The table below holds change in volume per atom and distance to the site's neighbours for 12 point defects in crystals that contain oxygen. All values were calculated with vdW-DF-cx using SIESTA.

```json
[
  {"crystal": "Ca3SnO", "crystal structure": "Pm-3m", "defect": "As-doped, cell of 40 atoms", "change in volume (%)": -0.87, "mean distance to neighbours (Å)": 3.3725},
  {"crystal": "GaAgSO", "crystal structure": "Pmm2", "defect": "25% Cl", "change in volume (%)": 0.99, "mean distance to neighbours (Å)": 2.6002},
  {"crystal": "SrBi2O4", "crystal structure": "C2/m", "defect": "6.25% S", "change in volume (%)": 9.50, "mean distance to neighbours (Å)": 2.5169},
  {"crystal": "Ag2O", "crystal structure": "Pn-3m", "defect": "F-doped, cell of 24 atoms", "change in volume (%)": 2.94, "mean distance to neighbours (Å)": 2.2037},
  {"crystal": "SnO", "crystal structure": "P4/nmm", "defect": "6.25% Sb", "change in volume (%)": -2.12, "mean distance to neighbours (Å)": 2.1643},
  {"crystal": "ScGaCu2O4", "crystal structure": "P-3m1", "defect": "Zn-doped, cell of 32 atoms", "change in volume (%)": 0.55, "mean distance to neighbours (Å)": 2.1160},
  {"crystal": "SrTiO3", "crystal structure": "Imma", "defect": "8.33% F", "change in volume (%)": 1.12, "mean distance to neighbours (Å)": 2.1116},
  {"crystal": "NbVMoO8", "crystal structure": "Cm", "defect": "12.5% F", "change in volume (%)": 1.60, "mean distance to neighbours (Å)": 2.1025},
  {"crystal": "Ba2TiRuO6", "crystal structure": "P4/mmm", "defect": "8.33% H", "change in volume (%)": 1.30, "mean distance to neighbours (Å)": 2.0982},
  {"crystal": "ZnCuO2", "crystal structure": "R3m", "defect": "14.3% In", "change in volume (%)": 2.81, "mean distance to neighbours (Å)": 2.0943},
  {"crystal": "Hf3SnO8", "crystal structure": "Immm", "defect": "Al-doped, cell of 24 atoms", "change in volume (%)": -2.59, "mean distance to neighbours (Å)": 1.9841},
  {"crystal": "Cd4SiGeO8", "crystal structure": "P3m1", "defect": "12.5% F", "change in volume (%)": 3.55, "mean distance to neighbours (Å)": 1.6927}
]
```

Range of distance to the site's neighbours: from 1.6927 Å for Cd4SiGeO8 with 12.5% F to 3.3725 Å for As-doped Ca3SnO. Checked change in volume per atom against distance to the site's neighbours: no clear connection in these data.